# Comparing crystals of space group Pmmm by densities

Below are 16 crystals of space group Pmmm with their densities, as calculated in the unnamed plane-wave code with r2SCAN. The mean atomic mass in the table comes straight from the formula, not from the calculations.

\begin{tabular}{lrr}
\hline
crystal & density (g/cm³) & mean atomic mass (u) \\
\hline
Hg3Pb3Te5S & 8.6 & 157.8 \\
Sn3Pb3Te5S & 7.0 & 137.3 \\
VPdPt & 13.7 & 117.5 \\
Cd4Se3S & 6.7 & 89.8 \\
TiTa3C4 & 12.2 & 79.8 \\
Ni7Cu4PdSn4 & 9.7 & 77.9 \\
TaCoSi2 & 9.5 & 74.0 \\
Ti2Pb2N3F3 & 7.7 & 60.9 \\
HfTi2NbSi4 & 6.4 & 59.9 \\
Zr3HfS8 & 4.8 & 59.1 \\
NbCoSi2 & 6.6 & 52.0 \\
ZrHf2SiO8 & 7.2 & 50.4 \\
Ti3VSi2Ge2 & 5.6 & 49.5 \\
VCoSi2 & 6.0 & 41.5 \\
NiCuO2 & 6.3 & 38.6 \\
Mg3ZnO4 & 4.5 & 25.3 \\
\hline
\end{tabular}

On the whole, the density and the mean atomic mass go up together: a higher density tends to come with a higher mean atomic mass. Ni7Cu4PdSn4 and Sn3Pb3Te5S go the other way. Although the density of Ni7Cu4PdSn4 (9.7 g/cm³) is higher than that of Sn3Pb3Te5S (7.0 g/cm³), the mean atomic mass of Ni7Cu4PdSn4 (77.9 u) is lower than that of Sn3Pb3Te5S (137.3 u). Sn3Pb3Te5S is the less dense of the two even though its atoms are heavier. The reason is that they take up more room, with a volume per atom of 32.39 Å³ against 13.29 Å³ for Ni7Cu4PdSn4. TiTa3C4 and Hg3Pb3Te5S are a further case. With a density of 12.2 g/cm³ against 8.6 g/cm³, TiTa3C4 has the higher density, and still its mean atomic mass is lower: 79.8 u for TiTa3C4, 157.8 u for Hg3Pb3Te5S. With a volume per atom of 30.38 Å³ against 10.88 Å³ for TiTa3C4, the atoms of Hg3Pb3Te5S are spread out enough to make it the less dense of the two, despite their higher mass. Here is a series where one element moves down its group: VCoSi2 6.0 g/cm³, NbCoSi2 6.6 g/cm³, TaCoSi2 9.5 g/cm³. The density rises at every step. VPdPt comes out with the highest density, at 13.7 g/cm³, while Mg3ZnO4 has the lowest density, at 4.5 g/cm³.

Keep in mind that these calculations say nothing about whether every crystal here can be made. Some are known only on paper.